## Net spin moment per atom and band gap on the k-point mesh for crystals that contain oxygen

Calculations with r2SCAN in VASP supplied the net spin moment per atom and band gap on the k-point mesh shown here for 16 crystals that contain oxygen. Prior to these calculations, PBE+U was used to relax the structures. Gaps under 0.1 eV are given as zero. The mean atomic mass needs no calculation beyond the formula itself.

\begin{tabular}{lrrrr}
\hline
crystal & structure & net moment per atom (μB) & gap on the k-point mesh (eV) & mean atomic mass (u) \\
\hline
Fe2TeO6 & P4\_2/mnm & 0.000 & 1.5 & 37.3 \\
K2Mn2CoO4 & C2/c & 0.000 & 1.0 & 34.6 \\
NaV3O8 & P2\_1/m & 0.000 & 1.8 & 25.3 \\
MnTlPO4 & P2\_1/c & 0.000 & 2.8 & 50.6 \\
Ba2ScFeO5 & Imma & 0.000 & 2.2 & 50.6 \\
Na6Co2O5 & P4\_2/mnm & 0.000 & 1.5 & 25.8 \\
FeTeO3F & P2\_1/c & 0.000 & 1.9 & 41.7 \\
Sr4V2NiO10 & I4/mmm & 0.109 & 0.0 & 39.5 \\
V4CdO10 & C2/m & 0.133 & 0.3 & 31.7 \\
CrAlCd4O7 & P6\_3/mmc & 0.231 & 0.4 & 49.3 \\
Sr3Ta2MnO9 & P-3m1 & 0.333 & 1.2 & 54.9 \\
Ni7SbO12 & Cm & 0.413 & 0.0 & 36.2 \\
GaNi2O4 & spinel & 0.429 & 0.0 & 35.9 \\
Rb4Fe2NiO6 & C2/m & 0.461 & 1.4 & 46.8 \\
CaMn3Ir4O12 & Im-3 & 0.550 & 0.0 & 58.3 \\
MnCoSbO6 & P4\_2nm & 0.778 & 0.6 & 36.8 \\
\hline
\end{tabular}

Across the table, band gap on the k-point mesh mostly falls as net spin moment per atom increases, so a larger net spin moment per atom tends to mean a smaller band gap on the k-point mesh. Rb4Fe2NiO6 and Sr4V2NiO10 run against this tendency: Rb4Fe2NiO6 has the larger net spin moment per atom of the two (0.461 μB against 0.109 μB), yet its band gap on the k-point mesh is larger (1.4 eV against 0.0 eV).